**Calculated density of states near the Fermi level and density of crystals that contain hafnium**

For 15 crystals that contain hafnium, the density of states near the Fermi level and density were calculated with r2SCAN using GPAW 26.7.0, and the results are given below.

| crystal | structure | DOS within 0.2 eV of the Fermi level (states/eV per atom) | density (g/cm³) |
|---|---|---|---|
| Zr3HfN4 | C2/m | 0.314 | 8.847 |
| HfPtGe2 | Pmn2_1 | 0.352 | 12.023 |
| HfTiRu4Si4 | P4/mmm | 0.411 | 8.102 |
| HfMoC2 | R-3m | 0.300 | 10.967 |
| Sr2HfRuO6 | C2/m | 0.271 | 7.087 |
| ZrHf3C4 | Pmmm | 0.121 | 11.049 |
| Hf2Ni | antifluorite | 1.477 | 11.655 |
| Hf3Cu4As2 | P-62m | 0.345 | 11.231 |
| ZrHfC2 | R-3m | 0.126 | 9.530 |
| ZrHfSiN3 | P3m1 | 0.330 | 8.957 |
| HfSi2 | fluorite | 0.748 | 6.384 |
| ZrHfC2 | P4/mmm | 0.118 | 9.532 |
| Hf3Cu | Cu3Au type | 1.339 | 12.851 |
| ScHf5 | P-62m | 0.631 | 11.465 |
| HfTi2NbSi4 | Pmmm | 0.520 | 6.370 |

Of all entries, Hf3Cu has the highest density, at 12.851 g/cm³, and HfTi2NbSi4 the lowest, at 6.370 g/cm³. The density of states near the Fermi level and the density appear to be unrelated for the crystals listed here. The average density differs between the 4 crystals that contain silicon (7.453 g/cm³) and the rest of the table (10.567 g/cm³).